**Calculated lattice parameter b and lattice parameter a of crystals of space group Cmm2**

The table below lists lattice parameter b and lattice parameter a for 7 crystals of space group Cmm2. All values were calculated with optB88-vdW in SIESTA. The calculations say nothing about whether each of these crystals can be made, and a few are so far only on paper.

| crystal | b (Å) | a (Å) |
|---|---|---|
| NiCu3Se2S2 | 7.710 | 7.4430 |
| Hf2TiNbS8 | 8.558 | 8.4887 |
| Hf2TiNbO8 | 6.799 | 6.7484 |
| Hf2TiNbSe8 | 9.030 | 8.9590 |
| FeCu3Se2S2 | 7.773 | 7.5511 |
| VCu3Se2S2 | 7.890 | 7.6704 |
| MnCu3Se2S2 | 7.898 | 7.6285 |

The lattice parameter b is largest for Hf2TiNbSe8 (9.030 Å) and smallest for Hf2TiNbO8 (6.799 Å). Crystals with a larger lattice parameter b tend to have a larger lattice parameter a as well. MnCu3Se2S2 and VCu3Se2S2 go against this trend: MnCu3Se2S2 has the larger lattice parameter b of the two (7.898 Å against 7.890 Å), yet its lattice parameter a is smaller (7.6285 Å against 7.6704 Å).